The table lists the effective electron mass and minimum direct gap of 12 crystals of three elements, calculated with r2SCAN in VASP 6.6.1. All structures had been relaxed beforehand with PBEsol. Mean atomic masses need no calculation of the kind above. They are read off the chemical formula.

```
crystal              mean atomic mass (u)  electron mass (mₑ)  minimum direct gap (eV)
Mg2Te3O8 (C2/c)                        43                2.53                      3.9
BaHfS3 (I4/mcm)                        82                0.35                      1.6
SnSiO4 (I4_1/amd)                      35                0.29                      3.1
Mg3CdO4 (Cm)                           31                0.33                      2.1
Al4As3P (R3m)                          45                0.32                      2.6
Hf2SeS3 (Imm2)                         89                0.29                      0.6
Zn2Al2O5 (P6_3/mmc)                    29                0.33                      2.7
RuAsP (Pmn2_1)                         69                0.67                      1.0
ScAlO3 (P3m1)                          24                0.47                      4.3
SiSn3O8 (C2/m)                         43                0.25                      2.0
MgCd4O5 (I-4m2)                        55                0.13                      0.5
Mg2SbCl (P3m1)                         51                0.28                      1.4
```

The minimum direct gap and the mean atomic mass tend to move in opposite directions: a larger minimum direct gap usually comes with a lower mean atomic mass. Mg2Te3O8 and Mg3CdO4 run counter to this tendency. The minimum direct gap of Mg2Te3O8 (3.9 eV) exceeds that of Mg3CdO4 (2.1 eV), whereas the mean atomic mass of Mg2Te3O8 (43 u) is higher than that of Mg3CdO4 (31 u). The minimum direct gap is largest for ScAlO3, at 4.3 eV, and smallest for MgCd4O5, at 0.5 eV.